Below you'll find 6 crystals of three elements with their maximum zone-centre phonon frequency without LO shift, minimum optical phonon frequency and mean nearest-neighbour distance. These are calculated values. The method was PET-MAD-S 1.6, run in UPET. Mean atomic mass needs no calculation here. The formula alone gives it.

```
crystal          max. phonon at Γ, no LO shift (cm⁻¹)  min. optical phonon at Γ (cm⁻¹)  mean atomic mass (u)  mean nearest-neighbour distance (Å)
Ta4CN (P312)                                    683.3                             81.3                 125.0                               2.1605
NaCu3S2 (C2/m)                                  314.1                             22.1                  46.3                               2.3657
Ta4Ge3C (P-43m)                                 551.9                            -25.4                 119.2                               2.2270
CoNi3Si8 (Pmmm)                                 425.5                            143.8                  38.3                               2.3006
LaAl3Pd (I4mm)                                  302.3                             88.3                  65.3                               2.6339
KAgF2 (P-3m1)                                   305.7                             65.5                  46.2                               2.5459
```

The maximum zone-centre phonon frequency without LO shift ranges from 302.3 cm⁻¹ for LaAl3Pd to 683.3 cm⁻¹ for Ta4CN. Ranking by maximum zone-centre phonon frequency without LO shift gives the sequence by mean nearest-neighbour distance reversed, all the way through.

The phonon frequencies are listed in the table. Imaginary frequencies appear there with a negative sign. A structure with such a frequency is not stable in this form.